**Crystals of three elements: Fermi velocity and density of states near the Fermi level**

Here are 8 crystals of three elements with their Fermi velocity and density of states near the Fermi level. The values come from optB88-vdW calculations run in SIESTA 5.4.2. All structures come from an earlier relaxation with r2SCAN. Mean atomic mass comes from the formula alone, not from the calculations.

| crystal | mean atomic mass (u) | mean Fermi velocity (×10⁵ m/s) | DOS within 0.2 eV of the Fermi level (states/eV per atom) |
|---|---|---|---|
| ZrWSi2 (P-6m2) | 82.8 | 4.00 | 0.8 |
| GaAgRe2 (P4/mmm) | 137.5 | 4.41 | 0.9 |
| GaHgRe2 (P4/mmm) | 160.7 | 4.51 | 0.9 |
| GaAuRe2 (P4/mmm) | 159.8 | 4.59 | 0.8 |
| GaCuRe2 (P4/mmm) | 126.4 | 4.97 | 0.7 |
| TiMoSi2 (Pmm2) | 50.0 | 5.13 | 0.5 |
| NbAlC (R3m) | 44.0 | 5.53 | 0.2 |
| TaAlCu2 (P4/mmm) | 83.8 | 5.89 | 0.5 |

Fermi velocity and density of states near the Fermi level tend to move in opposite directions here. The crystals with a higher Fermi velocity mostly show a lower density of states near the Fermi level. Compare GaHgRe2 and ZrWSi2: GaHgRe2 has a Fermi velocity of 4.51 ×10⁵ m/s and ZrWSi2 one of 4.00 ×10⁵ m/s, so GaHgRe2 has the higher Fermi velocity. Its density of states near the Fermi level is higher, though: 0.9 states/eV per atom for GaHgRe2, 0.8 states/eV per atom for ZrWSi2. The Fermi velocity runs from 4.00 ×10⁵ m/s for ZrWSi2 up to 5.89 ×10⁵ m/s for TaAlCu2.